Using VASP, the elastic constant C33 and bulk modulus of 18 crystals that contain potassium were calculated with PBEsol. The results are tabulated below.

```
crystal    structure  C33 (GPa)  bulk modulus (GPa)
CsKNb2O6      P4/mmm     381.65               184.9
KGaO2           R-3m     238.74               119.3
KAgMo2C2       P-6m2     217.03               114.0
KIrS2          P-3m1     111.76                77.9
KIn2TlC2       P-6m2      64.11                51.9
K2MgF4        I4/mmm      92.75                51.0
KNa2AgO2        I4mm      61.30                40.3
Rb2KVO8        I-42m      47.16                33.9
KLiS          P4/nmm      45.95                30.5
K3NaTe2O6        P-3      57.47                27.5
KMgSb         P4/nmm      37.00                24.4
KMgBi         P4/nmm      33.05                21.7
K5Sr2As3      I4/mmm      32.11                20.4
K4ZnP2          R-3m      45.58                18.4
K4BrCl3         R-3m      25.64                17.7
KAuF6           R-3m      40.41                17.5
K4HgAs2         R-3m      39.99                16.2
K5Sr2Bi3      I4/mmm      22.73                15.3
```

Of the listed crystals, CsKNb2O6 has the highest elastic constant C33, at 381.65 GPa, and K5Sr2Bi3 the lowest, at 22.73 GPa. Where the bulk modulus is higher, the elastic constant C33 is usually higher too. Not all crystals follow this pattern. For KMgSb, the bulk modulus is 24.4 GPa and thus higher than the 18.4 GPa of K4ZnP2, while the elastic constant C33 of KMgSb (37.00 GPa) is lower than that of K4ZnP2 (45.58 GPa). Averaged over the 5 crystals that contain oxygen, the elastic constant C33 is 157.26 GPa. The remaining crystals average 62.16 GPa.